For 6 crystals that contain barium, the band gaps were calculated with HSE06 using VASP, and the results are collected in the following table. Structural relaxation had already been done with PBEsol, and the calculations use those structures. The mean atomic mass in the table is not a result of the calculations but follows from the formula.

| crystal | mean atomic mass (u) | band gap (eV) |
|---|---|---|
| Ba2SrZr3O9 (Pmm2) | 52.0 | 4.8 |
| Ba2ZrTiO6 (P4mm) | 51.0 | 3.9 |
| BaCu2Se2 (I4/mmm) | 84.5 | 1.1 |
| BaCuSb (P6_3/mmc) | 107.5 | 0.2 |
| BaAuP (P6_3/mmc) | 121.8 | 0.0 |
| Ba3LiN (P6_3/mmc) | 86.6 | 0.0 |

A tendency can be seen for the band gap to be smaller in crystals whose mean atomic mass is higher. An exception to the tendency is found in Ba2SrZr3O9 and Ba2ZrTiO6, where the mean atomic mass is higher for Ba2SrZr3O9 (52.0 u versus 51.0 u) while the band gap of Ba2SrZr3O9 is larger (4.8 eV versus 3.9 eV).